Below are the effective hole mass, minimum direct gap and effective electron mass of 9 crystals that contain aluminium. All values come from calculations with PBE+D4 in VASP.

```json
[
  {"crystal": "InAlSb2 (P-4m2)", "hole mass (mₑ)": 0.1, "minimum direct gap (eV)": 0.5, "electron mass (mₑ)": 0.04},
  {"crystal": "AlInAs2 (P-4m2)", "hole mass (mₑ)": 0.1, "minimum direct gap (eV)": 0.7, "electron mass (mₑ)": 0.06},
  {"crystal": "AlAs (zinc blende)", "hole mass (mₑ)": 0.2, "minimum direct gap (eV)": 2.0, "electron mass (mₑ)": 0.32},
  {"crystal": "Al2Ga2AsP3 (Fmm2)", "hole mass (mₑ)": 0.3, "minimum direct gap (eV)": 1.6, "electron mass (mₑ)": 0.34},
  {"crystal": "AlIn2N3 (Cmc2_1)", "hole mass (mₑ)": 0.3, "minimum direct gap (eV)": 0.7, "electron mass (mₑ)": 0.11},
  {"crystal": "AlP (zinc blende)", "hole mass (mₑ)": 0.4, "minimum direct gap (eV)": 3.4, "electron mass (mₑ)": 0.32},
  {"crystal": "AlN (wurtzite)", "hole mass (mₑ)": 0.7, "minimum direct gap (eV)": 4.3, "electron mass (mₑ)": 0.30},
  {"crystal": "Al5AuS8 (F-43m)", "hole mass (mₑ)": 0.9, "minimum direct gap (eV)": 1.3, "electron mass (mₑ)": 0.23},
  {"crystal": "AlGaIn2S6 (P-6m2)", "hole mass (mₑ)": 0.9, "minimum direct gap (eV)": 0.4, "electron mass (mₑ)": 0.10}
]
```

On the whole, the minimum direct gap and the effective electron mass rise together: where the minimum direct gap is larger, the effective electron mass is mostly larger too. Compare AlN with Al2Ga2AsP3: the minimum direct gap is larger for AlN (4.3 eV) than for Al2Ga2AsP3 (1.6 eV), while the effective electron mass of AlN (0.30 mₑ) is smaller than that of Al2Ga2AsP3 (0.34 mₑ). This is an exception to the tendency. With 4.3 eV, the minimum direct gap of AlN is the largest in the table. The minimum direct gap of AlGaIn2S6, 0.4 eV, is the smallest. If we take only the 4 crystals that contain indium, the mean minimum direct gap is 0.6 eV. The crystals outside this group give a mean of 2.5 eV.